The table lists the lattice parameter a and density of 12 crystals of space group P-43m that contain arsenic, calculated with SevenNet-0 in SevenNet. Unlike the other columns, the mean atomic mass follows directly from the formula.

```
crystal     a (Å)  mean atomic mass (u)  density (g/cm³)
Al4AsN3      4.76                    28              3.5
Na4Zn4AsP3   6.22                    43              3.6
Al4SbAs3     5.84                    57              3.8
Li4Zn4AsP3   5.81                    38              3.9
GaAl3As4     5.73                    56              4.0
AlIn3As4     6.08                    84              5.0
Ga3InAs4     5.86                    78              5.1
Ga4Sb3As     6.10                    90              5.3
In3BAs4      5.85                    82              5.4
InB3As4      5.13                    56              5.5
Zn4Cu4AsP3   5.72                    57              6.1
In4Bi3As     6.70                   145              6.4
```

The highest density in the table belongs to In4Bi3As, at 6.4 g/cm³. The lowest density belongs to Al4AsN3, at 3.5 g/cm³. As a rule, though with exceptions, the crystals with a higher density also have a higher mean atomic mass. The tendency does not hold for InB3As4 and AlIn3As4. The density of InB3As4 is higher, 5.5 g/cm³ against 5.0 g/cm³, but its mean atomic mass, 56 u, is lower than that of AlIn3As4, 84 u. The volume per atom of AlIn3As4 is 28.0 Å³, against 16.9 Å³ for InB3As4. This is why AlIn3As4 is less dense than InB3As4 even though its mean atomic mass is higher. Zn4Cu4AsP3 and Ga4Sb3As form a further exception: Zn4Cu4AsP3 has the higher density (6.1 g/cm³ against 5.3 g/cm³), yet its mean atomic mass is lower than that of Ga4Sb3As (57 u against 90 u). Ga4Sb3As is the less dense of the two, although its atoms are heavier than those of Zn4Cu4AsP3. The reason is the volume per atom, which is 28.4 Å³ for Ga4Sb3As against 15.6 Å³ for Zn4Cu4AsP3. Crystals that contain indium, 5 in number, average a density of 5.5 g/cm³. The rest average 4.3 g/cm³.